# Distance to the site's neighbours, substitution energy and change in volume per atom of point defects in crystals that contain germanium

Let me start with what is in the table: 10 point defects in crystals that contain germanium and their distance to the site's neighbours, substitution energy and change in volume per atom, each value from a SevenNet calculation with SevenNet-l3i5.

| crystal | crystal structure | defect | mean distance to neighbours (Å) | substitution energy (eV) | change in volume (%) |
|---|---|---|---|---|---|
| SiGe3 | R3m | Sb-doped, cell of 28 atoms | 2.651 | 0.519 | 1.6 |
| Si3Ge3N8 | Pm | Ga-doped, cell of 28 atoms | 1.907 | 3.139 | 2.9 |
| Zr3GeO8 | I-42m | Nb-doped, cell of 24 atoms | 1.953 | 2.780 | -0.7 |
| Si6Ge5C | P3m1 | Al-doped, cell of 36 atoms | 2.471 | 0.160 | 0.8 |
| Sc2Ge2O7 | C2/m | In-doped, cell of 33 atoms | 2.046 | 2.775 | 2.7 |
| Si4Ge3Sn | P3m1 | Sb-doped, cell of 32 atoms | 2.613 | 0.449 | 1.8 |
| SiGe3O8 | R-3 | Ga-doped, cell of 24 atoms | 2.039 | 0.499 | 1.9 |
| Co3RuSi3Ge | R3 | Pt-doped, cell of 32 atoms | 2.649 | 0.059 | 0.7 |
| Ge3Sn | R3m | B-doped, cell of 28 atoms | 2.244 | 0.946 | -3.2 |
| ZnAg2GeTe4 | I-4 | Si-doped, cell of 32 atoms | 2.563 | -0.078 | -0.7 |

Nothing in the table has a substitution energy above that of Ga-doped Si3Ge3N8, 3.139 eV, or below that of Si-doped ZnAg2GeTe4, -0.078 eV. Broadly, crystals with a higher substitution energy have a smaller distance to the site's neighbours, though not every pair follows this. Take Sb-doped SiGe3 and Al-doped Si6Ge5C, though. The substitution energy of Sb-doped SiGe3 is higher, 0.519 eV to 0.160 eV, but its distance to the site's neighbours, at 2.651 Å, is larger than the 2.471 Å of Al-doped Si6Ge5C. Here's one grouping: 3 crystals that contain oxygen, with a mean substitution energy of 2.018 eV, and the others, with a mean of 0.742 eV. So all defects here are neutral, with energies for atoms exchanged with the pure elements.